# Films that contain oxygen compared by electron affinity, surface energy, band gap and ionisation energy

Calculated values of electron affinity, surface energy, band gap and ionisation energy for 7 films that contain oxygen follow. All runs used optB88-vdW in CP2K.

```
crystal       crystal structure    film  electron affinity (eV)  surface energy (J/m²)  band gap (eV)  ionisation energy (eV)
LaCO(010)                  C2/m   5.9 Å                    1.70                  1.099            2.8                   4.511
CdO(110)            zinc blende   9.1 Å                    5.37                  0.945            0.5                   5.886
Ta2O5(110)                 Cmmm  11.1 Å                    4.30                  0.870            2.4                   6.730
LiNbO3(0001)                R-3   4.7 Å                    2.90                  0.524            4.0                   6.878
HfSnO4(100)                Cmmm  13.5 Å                    6.51                  1.142            1.3                   7.782
ZnWO4(001)                 P2/c   4.9 Å                    4.22                  0.885            3.9                   8.151
GeO2(0001)               P3_221   7.7 Å                    5.93                  1.198            2.6                   8.513
```

Crystals with a larger electron affinity mostly have a smaller band gap. One exception: LiNbO3(0001) has a larger electron affinity than LaCO(010) (2.90 eV against 1.70 eV), while its band gap is larger (4.0 eV against 2.8 eV).

The band gap is largest for LiNbO3(0001) (4.0 eV) and smallest for CdO(110) (0.5 eV). For Ta2O5(110) and ZnWO4(001), the electron affinity is close (4.30 eV, 4.22 eV), while the band gap is not (2.4 eV, 3.9 eV).